Calculated Fermi velocity and density of states near the Fermi level for crystals that contain copper

This entry holds the Fermi velocity and density of states near the Fermi level of 13 crystals that contain copper, as calculated with LDA in FLEUR MaX-R8.1. The crystal structures had been relaxed with PBEsol before these calculations.

| crystal | structure | mean Fermi velocity (×10⁵ m/s) | DOS within 0.2 eV of the Fermi level (states/eV per atom) |
|---|---|---|---|
| CoNi2Cu | P2/m | 2.300 | 1.36 |
| Ti2CoCu | P4/mmm | 2.440 | 1.31 |
| VCu2 | Immm | 2.560 | 0.77 |
| CoCuAu2 | C2/m | 2.589 | 1.09 |
| AlCoCu | half-Heusler | 3.075 | 0.83 |
| AlCoCu2 | R-3m | 3.234 | 0.77 |
| CuPtIrRu | P4mm | 4.886 | 0.66 |
| Al2CuIr | P3m1 | 6.483 | 0.40 |
| CuPd2Sn | P4/mmm | 6.797 | 0.39 |
| AlNiCu | half-Heusler | 7.101 | 0.54 |
| MgCuBi | half-Heusler | 7.958 | 0.20 |
| CuAuSb2 | P-3m1 | 8.146 | 0.42 |
| Cu2Au | antifluorite | 8.763 | 0.28 |

The highest Fermi velocity in the table belongs to Cu2Au (8.763 ×10⁵ m/s), the lowest to CoNi2Cu (2.300 ×10⁵ m/s). Crystals with a higher density of states near the Fermi level tend to have a lower Fermi velocity, though not in every case.

Compare AlNiCu and Al2CuIr: density of states near the Fermi level 0.54 states/eV per atom and 0.40 states/eV per atom, Fermi velocity 7.101 ×10⁵ m/s and 6.483 ×10⁵ m/s. Here the crystal with the higher density of states near the Fermi level has the higher Fermi velocity, against the trend. For the 5 entries that contain cobalt, the mean Fermi velocity is 2.728 ×10⁵ m/s. The remaining entries give 6.587 ×10⁵ m/s.